Minimum optical phonon frequency, density and maximum atomic spin moment across crystals that contain cobalt

This page collects the calculated minimum optical phonon frequency, density and maximum atomic spin moment of 13 crystals that contain cobalt, obtained with HSE06 in the unnamed code.

| crystal | structure | min. optical phonon at Γ (cm⁻¹) | density (g/cm³) | max. spin moment of an atom (μB) |
|---|---|---|---|---|
| MnCoAuGe | F-43m | 124.9 | 10.29 | 4.33 |
| MnCoIrGe | F-43m | 177.0 | 11.87 | 3.87 |
| MnCo5Ni2 | I4/mmm | 127.8 | 8.22 | 3.85 |
| MnCo2Ge | Heusler | 213.0 | 8.70 | 3.63 |
| FeCo2Pb | Heusler | 123.9 | 10.97 | 3.36 |
| AlFeCo2 | Heusler | 238.7 | 7.26 | 3.17 |
| CoSnO3 | R-3 | 137.2 | 6.59 | 2.70 |
| CoNi3 | Cu3Au type | 197.6 | 8.82 | 2.14 |
| CoAg3 | Cu3Au type | 108.7 | 9.54 | 2.05 |
| CoCu3 | Cu3Au type | 168.3 | 8.48 | 2.00 |
| Al4CoNi3 | P4/mmm | 159.0 | 6.01 | 1.46 |
| CaCo2O6 | P-31m | -1332.4 | 4.17 | 1.06 |
| CoNiS2 | R-3m | 108.6 | 4.64 | 0.88 |

Of all entries, MnCoAuGe has the largest maximum atomic spin moment (4.33 μB) and CoNiS2 the smallest maximum atomic spin moment (0.88 μB). A higher density tends to go with a larger maximum atomic spin moment. One exception is CoAg3 compared with MnCo5Ni2: a higher density (9.54 g/cm³ against 8.22 g/cm³), but a smaller maximum atomic spin moment (2.05 μB against 3.85 μB). Averaged over the 4 crystals that contain manganese, the maximum atomic spin moment is 3.92 μB. For the others it is 2.09 μB. Similar density does not mean similar maximum atomic spin moment: MnCo2Ge and CoNi3 have 8.70 g/cm³ and 8.82 g/cm³, but 3.63 μB and 2.14 μB.

In this table a negative frequency denotes an imaginary mode. Its presence means the structure is unstable as given.